For 12 crystals of space group I-4, the formation energy and volume per atom listed here come from calculations with MACE-MPA-0, carried out in MACE. Unlike the other columns, the mean atomic mass needs no calculation of this kind, since it comes straight from the formula.

\begin{tabular}{lrrr}
\hline
crystal & formation energy (eV/atom) & volume per atom (Å³) & mean atomic mass (u) \\
\hline
MgZnPb2Sb4 & 0.03 & 34.859 & 123.9 \\
Ga2HgSe4 & -0.52 & 27.421 & 93.7 \\
GaInAu2S4 & -0.33 & 23.237 & 88.3 \\
ZrHfSiGeSe8 & -0.65 & 22.981 & 83.5 \\
Li2AlInTe4 & -0.70 & 31.956 & 83.3 \\
Cu2ZnSnSe4 & -0.40 & 23.949 & 78.4 \\
SrHfTiPbO6 & -3.00 & 13.244 & 61.7 \\
NaLaZrHfO6 & -3.35 & 13.714 & 52.8 \\
HfGe2SnO8 & -2.23 & 10.637 & 47.5 \\
HfTiGe2O8 & -2.56 & 10.147 & 41.6 \\
ZnAlGaS4 & -0.89 & 21.626 & 41.5 \\
AlPO4 & -2.84 & 16.383 & 20.3 \\
\hline
\end{tabular}

As a rule, crystals with a higher formation energy here also have a larger volume per atom, though the pattern is not without exceptions. The comparison between GaInAu2S4 and Li2AlInTe4 breaks the pattern. The formation energy is −0.33 eV/atom for GaInAu2S4 and −0.70 eV/atom for Li2AlInTe4, but the volume per atom of GaInAu2S4, 23.237 Å³, is smaller than the 31.956 Å³ found for Li2AlInTe4. Averaged over the 5 crystals that contain oxygen, the volume per atom comes to 12.825 Å³. The remaining crystals average 26.576 Å³.